**Effective hole mass and band gap of selected crystals that contain calcium**

The table lists the effective hole mass and band gap of 10 crystals that contain calcium, calculated at the r2SCAN+D3(BJ) level with VASP.

```
crystal     structure  hole mass (mₑ)  band gap (eV)
CaH2O2          P-3m1             1.3          4.968
CaPbF4         P4/nmm             2.5          4.556
CaSbAsO6         P312             3.5          3.889
SrCaBr4        P4/nmm             1.4          3.718
Na2CaH2Cl2     P4/mmm             1.1          3.143
Ca2PbO4          Pbam             1.8          1.936
CaMg2Bi2        P-3m1             0.2          1.044
RbCa2AsSe       I-4m2             1.3          0.664
SrCaH4         P4/mmm             0.3          0.613
Ca2AuP        Heusler             0.1          0.550
```

Among the crystals considered, CaH2O2 has the largest band gap (4.968 eV), while Ca2AuP has the smallest (0.550 eV). A larger effective hole mass is, for the most part, accompanied by a larger band gap. A counterexample is given by Ca2PbO4 and CaH2O2. With an effective hole mass of 1.8 mₑ, Ca2PbO4 exceeds CaH2O2 (1.3 mₑ) in this respect, but its band gap, 1.936 eV, is smaller than the 4.968 eV found for CaH2O2. Crystals that contain oxygen, 3 in number, show a mean band gap of 3.598 eV, whereas the others show a mean of 2.041 eV.